# Crystals of space group R32: density of states near the Fermi level, volume per atom and formation energy

Here are the calculated density of states near the Fermi level, volume per atom and formation energy of 11 crystals of space group R32. Method: PBEsol, run in VASP.

```
crystal,DOS within 0.2 eV of the Fermi level (states/eV per atom),volume per atom (Å³),formation energy (eV/atom)
IrRu5,0.819,13.434,-0.0390
Cu2Pt,0.514,12.842,-0.0877
Ti3W3Sb2,0.473,16.412,-0.1770
InPd5,0.863,15.273,-0.2979
GaCu3O3,0.781,11.381,-0.5007
Nb3P2C,0.682,14.229,-0.6238
SrTiFe2O6,0.438,10.434,-2.0361
SrHfFe2O6,0.414,10.583,-2.1975
SrZrFe2O6,0.426,10.638,-2.1997
CaZrFe2O6,0.503,10.223,-2.2299
TiAl2BiO6,0.322,10.057,-2.4393
```

Of all crystals here, InPd5 has the highest density of states near the Fermi level (0.863 states/eV per atom) and TiAl2BiO6 the lowest density of states near the Fermi level (0.322 states/eV per atom). A higher formation energy tends to go with a higher density of states near the Fermi level. Ti3W3Sb2 is an exception. Its formation energy is higher than that of Nb3P2C (−0.1770 eV/atom against −0.6238 eV/atom), but its density of states near the Fermi level is lower (0.473 states/eV per atom against 0.682 states/eV per atom). The mean density of states near the Fermi level is 0.411 states/eV per atom for the 3 crystals that contain titanium and 0.625 states/eV per atom for the rest.